**Calculated maximum atomic spin moment and longitudinal speed of sound for crystals with the rock-salt structure**

These 7 crystals with the rock-salt structure are listed with their maximum atomic spin moment and longitudinal speed of sound, which we calculated with PBE in VASP 6.6.1.

| crystal | max. spin moment of an atom (μB) | longitudinal speed of sound (km/s) |
|---|---|---|
| TbO | 5.6 | 4.88 |
| VN | 0.3 | 9.28 |
| CoH | 1.2 | 6.77 |
| EuS | 6.6 | 4.16 |
| EuSe | 6.6 | 3.60 |
| EuTe | 6.6 | 3.14 |
| NdS | 3.2 | 4.42 |

Crystals with a higher longitudinal speed of sound tend to have a smaller maximum atomic spin moment, though not in every case. TbO breaks this: its longitudinal speed of sound is higher than that of NdS, 4.88 km/s against 4.42 km/s, yet its maximum atomic spin moment is larger, 5.6 μB against 3.2 μB.